This table holds calculated density and volume per atom for 13 crystals of space group P3m1. The method was PBEsol, and the program VASP. Unlike the other columns, the mean atomic mass was not calculated but derived from the formula.

```
crystal    mean atomic mass (u)  density (g/cm³)  volume per atom (Å³)
Cu2SeS                    59.53            5.615                17.605
ScBSb2                    74.82            5.525                22.488
Co5Au4Sn3                119.89           12.838                15.507
AgRhRu2                  103.23           12.083                14.187
SrMgCuAs2                 65.06            4.851                22.270
MgPbSe2                   97.36            5.118                31.588
CoRu                      80.00           11.157                11.907
In2CuAg                  100.26            8.674                19.194
W4MoAs4C                 114.30           12.953                14.653
SiGe6Sn5                  88.12            5.371                27.241
AlIn5Pt3                 131.81           10.485                20.876
Ni2PBr                    57.07            5.540                17.105
Pt7Rh3                   167.43           18.953                14.669
```

Of all entries, MgPbSe2 has the largest volume per atom (31.588 Å³) and CoRu the smallest (11.907 Å³). In general, the density is lower where the volume per atom is larger. Against the tendency, AlIn5Pt3 shows a larger volume per atom than Ni2PBr (20.876 Å³ against 17.105 Å³) together with a higher density (10.485 g/cm³ against 5.540 g/cm³). Density is the mean atomic mass divided by the volume per atom. For AlIn5Pt3 the volume per atom is larger than for Ni2PBr, yet its mean atomic mass is 131.81 u against 57.07 u. The heavier atoms are therefore why AlIn5Pt3 is the denser crystal. With a volume per atom of 14.653 Å³, W4MoAs4C is close to Pt7Rh3 (14.669 Å³). The density of the two is nonetheless quite different, 12.953 g/cm³ for W4MoAs4C and 18.953 g/cm³ for Pt7Rh3.